Listed below are the maximum shift of a host atom and outward shift of the neighbours of 10 point defects in crystals that contain tungsten, as calculated with PET-MAD-S 1.6 using UPET 0.3.1.

| crystal | crystal structure | defect | max. shift of a host atom (Å) | mean outward shift of neighbours (Å) |
|---|---|---|---|---|
| TaW2N3 | P-6m2 | Ta-on-W antisite, cell of 24 atoms | 0.0 | 0.012 |
| AgW3 | Cu3Au type | W-on-Ag antisite, cell of 32 atoms | 0.0 | 0.027 |
| CuPt2W | P4/mmm | Cu-on-Pt antisite, cell of 32 atoms | 0.1 | -0.030 |
| W2MoSeS5 | – | W vacancy (next to 5 S and 1 Se), sheet, cell of 26 atoms | 0.1 | 0.011 |
| Al10WMo | P312 | Al vacancy (site 2 of 5), cell of 35 atoms | 0.1 | -0.039 |
| Nb2WCN2 | P3m1 | W vacancy, cell of 23 atoms | 0.1 | 0.112 |
| Ta8W | I4/mmm | Ta vacancy (8-fold site), cell of 26 atoms | 0.1 | -0.113 |
| TiWSi2 | Imm2 | Ti vacancy, cell of 31 atoms | 0.1 | -0.060 |
| TaW3Si8 | Pmmm | Si vacancy (next to 5 Si, 1 Ta and 4 W), cell of 23 atoms | 0.2 | -0.019 |
| HfWO5 | Pm | O vacancy (site 3 of 5), cell of 27 atoms | 0.6 | 0.230 |

A systematic dependence of the outward shift of the neighbours on the maximum shift of a host atom cannot be identified from these data. The outward shift of the neighbours ranges from -0.113 Å for the Ta vacancy in Ta8W to 0.230 Å for the O vacancy in HfWO5.